**Computed values: density of states near the Fermi level and substitution energy of point defects in crystals that contain indium**

Below you will find 15 point defects in crystals that contain indium. Their density of states near the Fermi level and substitution energy were calculated with LDA, and VASP 6.6.1 was the program used.

\begin{tabular}{lrrrr}
\hline
crystal & crystal structure & defect & DOS within 0.4 eV of the Fermi level (states/eV per atom) & substitution energy (eV) \\
\hline
YIn3N4 & Pm-3m & Si-doped, cell of 32 atoms & 0.15 & 4.775 \\
Hf2InC & P6\_3/mmc & P-doped, cell of 32 atoms & 0.31 & 0.583 \\
TiMnIn2O6 & P-6m2 & Sn-doped, cell of 30 atoms & 0.23 & 0.519 \\
In2SbP & P3m1 & Ge-doped, +0.5\% biaxial strain in the (0001) plane, cell of 36 atoms & 0.11 & 0.455 \\
GaInSbAs & R3m & Be-doped, cell of 28 atoms & 0.14 & 0.409 \\
Li5InTl & R3m & Cd-doped, cell of 28 atoms & 0.33 & 0.345 \\
AlInSbAs & P3m1 & Ge-doped, cell of 36 atoms & 0.10 & 0.196 \\
MgAl2InSi2 & Pmn2\_1 & Sn-doped, cell of 24 atoms & 0.35 & 0.183 \\
In & I4/mmm & Cd-doped, cell of 27 atoms & 0.42 & 0.136 \\
Ga2InSbAs2 & P3m1 & Se-doped, cell of 24 atoms & 0.13 & -0.192 \\
InIrBi & half-Heusler & Sb-doped, cell of 24 atoms & 0.47 & -0.486 \\
LiInTeO & Pmm2 & Ga-doped, cell of 32 atoms & 0.21 & -0.524 \\
Al2InAsN2 & I-4m2 & Zn-doped, cell of 30 atoms & 0.18 & -0.721 \\
LiInO & Cmmm & Mg-doped, −0.8\% biaxial strain in the (110) plane, cell of 24 atoms & 0.16 & -1.167 \\
Al2InBSb4 & R3m & Be-doped, cell of 32 atoms & 0.10 & -1.827 \\
\hline
\end{tabular}

A quick scan shows that the substitution energy ranges from -1.827 eV for Be-doped Al2InBSb4 up to 4.775 eV for Si-doped YIn3N4. It is worth checking whether substitution energy and density of states near the Fermi level are related. For these crystals, no clear link can be seen. Here every defect is neutral, and the energies assume that atoms are exchanged with the pure elements.